For 7 crystals with the zinc-blende structure that contain sulfur I have put together the band gap, lattice parameter a and density below. None of these numbers are measured. They come from rev-vdW-DF2 calculations run in VASP 6.6.1. Unlike the other columns, the mean atomic mass is simply worked out from the formula and is not a computed result.

```
crystal	band gap (eV)	mean atomic mass (u)	a (Å)	density (g/cm³)
BeS	3.11	21	4.863	2.372
ZnS	1.99	49	5.412	4.083
PbS	0.67	120	6.598	5.532
CuS	0.00	48	5.185	4.556
GeS	0.00	52	6.058	3.128
AsS	0.00	53	5.929	3.409
HS	0.00	17	4.395	2.587
```

The lattice parameter a and the mean atomic mass mostly move together in this table, with a larger lattice parameter a usually meaning a higher mean atomic mass. The tendency does not hold for GeS and AsS. Although GeS has a larger lattice parameter a (6.058 Å against 5.929 Å), its mean atomic mass (52 u) is lower than that of AsS (53 u). The lattice parameter a is largest for PbS (6.598 Å) and smallest for HS (4.395 Å).